# Longitudinal speed of sound, elastic constant C11, density of states near the Fermi level and elastic constant C12 across crystals that contain sulfur

The table below lists the longitudinal speed of sound, elastic constant C11, density of states near the Fermi level and elastic constant C12 of 9 crystals that contain sulfur, calculated with LDA in SIESTA.

| crystal | structure | longitudinal speed of sound (km/s) | C11 (GPa) | DOS within 0.2 eV of the Fermi level (states/eV per atom) | C12 (GPa) |
|---|---|---|---|---|---|
| Ti3Pb2S2 | R-3m | 4.13 | 142.89 | 0.8 | 39.35 |
| NbS | NiAs type | 7.20 | 289.09 | 0.6 | 149.17 |
| SrGeS3 | cubic perovskite | 5.36 | 140.02 | 0.5 | 36.18 |
| Ga2TeS | R-3m | 4.10 | 102.49 | 0.4 | 53.23 |
| HgSnS2 | R-3m | 3.58 | 102.31 | 0.3 | 68.04 |
| SnS | WC type | 3.84 | 57.65 | 0.3 | 40.75 |
| CdHgS2 | P4/mmm | 4.21 | 139.85 | 0.3 | 79.01 |
| Cd3SeS2 | P-3m1 | 4.58 | 135.74 | 0.2 | 60.17 |
| HfS | WC type | 5.51 | 268.55 | 0.1 | 116.24 |

HgSnS2 and NbS mark the lower and upper limits of the longitudinal speed of sound, with 3.58 km/s and 7.20 km/s respectively. There is a general trend for the elastic constant C11 and the longitudinal speed of sound to rise together, although it does not hold for every crystal. Ti3Pb2S2 goes against the trend when set beside Cd3SeS2. Its elastic constant C11 is higher, 142.89 GPa against 135.74 GPa, while its longitudinal speed of sound is lower, 4.13 km/s against 4.58 km/s.